## Calculated gap between filled and empty levels and maximum atomic spin moment for point defects in crystals that contain arsenic

Below are gap between filled and empty levels and maximum atomic spin moment of 8 point defects in crystals that contain arsenic. All values were calculated with HSE06 using VASP 6.6.1. All geometries come from a prior relaxation with PBEsol.

| crystal | crystal structure | defect | gap between filled and empty levels (eV) | max. spin moment of an atom (μB) |
|---|---|---|---|---|
| Al2AsP | P-4m2 | As vacancy, cell of 63 atoms | 0.6 | 0.04 |
| Al3Sb2As | P3m1 | Sb vacancy (site 4 of 4), cell of 35 atoms | 0.0 | 0.07 |
| Al6SbAs5 | P31m | As vacancy (site 2 of 2), cell of 35 atoms | 0.0 | 0.11 |
| YAsO4 | I4_1/amd | Y interstitial, cell of 37 atoms | 1.1 | 0.15 |
| In2SbAs | P3m1 | Sb interstitial, cell of 37 atoms | 0.1 | 0.16 |
| Al5SbAs3P | Cm | Al vacancy (next to 2 As and 2 P), cell of 29 atoms | 0.0 | 0.24 |
| Al4AsP3 | I-42m | Ge-doped, −0.5% biaxial strain in the (001) plane, cell of 32 atoms | 0.0 | 0.27 |
| CsAs4F13 | I-4 | S-doped, cell of 36 atoms | 2.1 | 0.34 |

The maximum atomic spin moment ranges from 0.04 μB for the As vacancy in Al2AsP to 0.34 μB for S-doped CsAs4F13. No clear relation between gap between filled and empty levels and maximum atomic spin moment appears in this table.